### Calculated lattice parameter a, shear modulus, bulk modulus and elastic constant C11 of crystals with the zinc-blende structure

Every value in the table below is a calculated one: VASP was used with rSCAN to obtain the lattice parameter a, shear modulus, bulk modulus and elastic constant C11 of 6 crystals with the zinc-blende structure.

| crystal | a (Å) | shear modulus (GPa) | bulk modulus (GPa) | C11 (GPa) |
|---|---|---|---|---|
| InAs | 6.110 | 24.7 | 54.03 | 77.9 |
| GaSb | 6.135 | 36.8 | 49.48 | 79.3 |
| SiGe | 5.554 | 63.5 | 84.93 | 149.0 |
| ZrC | 5.084 | 41.3 | 152.90 | 184.0 |
| TiC | 4.714 | 46.9 | 174.20 | 206.9 |
| SnC | 5.046 | 95.0 | 137.63 | 214.8 |

If you sort the table by lattice parameter a, you will find that a larger lattice parameter a generally means a lower bulk modulus. Look at ZrC and SnC to see that the rule is not strict: ZrC has a larger lattice parameter a (5.084 Å against 5.046 Å), but a higher bulk modulus (152.90 GPa against 137.63 GPa). GaSb stands out with the largest lattice parameter a in the table (6.135 Å), while the smallest lattice parameter a belongs to TiC (4.714 Å). The mean lattice parameter a is 4.948 Å for the 3 crystals that contain carbon and 5.933 Å for all other crystals in the table.